Films that contain mercury: surface energy, electron affinity, mean nearest-neighbour distance and band gap

We calculated the surface energy, electron affinity, mean nearest-neighbour distance and band gap of 12 films that contain mercury. The method was r2SCAN, and the program was the unnamed code.

| crystal | crystal structure | film | surface energy (J/m²) | electron affinity (eV) | mean nearest-neighbour distance (Å) | band gap (eV) |
|---|---|---|---|---|---|---|
| HgTe(110) | zinc blende | 11.5 Å | 0.2 | 4.435 | 2.7982 | 0.62 |
| CdHg2Te2Se(11-20) | P3m1 | 9.2 Å | 0.2 | 4.200 | 2.7019 | 1.17 |
| ZnHg2Te3(010) | Imm2 | 13.3 Å | 0.2 | 4.249 | 2.6999 | 0.92 |
| Cd4HgTe4Se(100) | Imm2 | 4.5 Å | 0.2 | 3.476 | 2.6986 | 2.14 |
| MgZn2Hg2Te5(100) | I-4m2 | 8.9 Å | 0.2 | 3.966 | 2.6794 | 1.31 |
| HgZnTe2(11-20) | R3m | 11.1 Å | 0.2 | 4.039 | 2.6684 | 1.21 |
| CdHgTeSe(11-20) | P3m1 | 6.8 Å | 0.2 | 4.146 | 2.6573 | 1.57 |
| CdHg2Se2S(100) | Cmc2_1 | 19.2 Å | 0.2 | 5.020 | 2.5850 | 0.76 |
| CdHgTeS(11-20) | R3m | 4.5 Å | 0.2 | 3.818 | 2.5484 | 1.86 |
| ZnHg2TeS2(100) | Imm2 | 6.4 Å | 0.3 | 4.240 | 2.4297 | 1.51 |
| ZnCd2Hg2S5(010) | Cm | 8.1 Å | 0.4 | 4.422 | 2.4087 | 1.66 |
| HgP4(010) | P2_1/c | 15.6 Å | 0.7 | 4.428 | 2.2560 | 0.69 |

- The electron affinity of CdHg2Se2S(100) is the largest in this set, at 5.020 eV. At the other end, Cd4HgTe4Se(100) has an electron affinity of 3.476 eV.
- Electron affinity and band gap tend to move in opposite directions. Where the electron affinity is larger, the band gap is usually smaller.
- An example against the trend is ZnCd2Hg2S5(010). Its electron affinity of 4.422 eV exceeds the 4.039 eV of HgZnTe2(11-20). Its band gap of 1.66 eV is nonetheless larger than that of HgZnTe2(11-20), which is 1.21 eV.